We calculated the density of states near the Fermi level and formation energy of 8 crystals that contain selenium with PBE+D3(BJ), using Quantum ESPRESSO, and collected the results in the table below.

| crystal | structure | DOS within 0.2 eV of the Fermi level (states/eV per atom) | formation energy (eV/atom) |
|---|---|---|---|
| AlAuSeO | R3m | 0.28 | -1.0557 |
| AlAgSeO | R3m | 0.30 | -1.0430 |
| AlCuSeO | R3m | 0.24 | -0.8262 |
| GaIn2Se2S2 | P3m1 | 0.44 | -0.5189 |
| Ga2SeS2 | P-3m1 | 0.39 | -0.4466 |
| Ga2Te2Se | R-3m | 0.37 | -0.2358 |
| GeBiSbSe4 | R3m | 0.39 | -0.0857 |
| CuSe | P4/nmm | 0.67 | -0.0296 |

Crystals with a higher formation energy mostly showed a higher density of states near the Fermi level as well. Against this tendency, the formation energy of Ga2Te2Se (-0.2358 eV/atom) exceeded that of GaIn2Se2S2 (-0.5189 eV/atom), while the density of states near the Fermi level of Ga2Te2Se, at 0.37 states/eV per atom, was lower than that of GaIn2Se2S2, at 0.44 states/eV per atom. Replacing one element by the next member of its group did not change the density of states near the Fermi level in a single direction: AlCuSeO 0.24 states/eV per atom, AlAgSeO 0.30 states/eV per atom, AlAuSeO 0.28 states/eV per atom.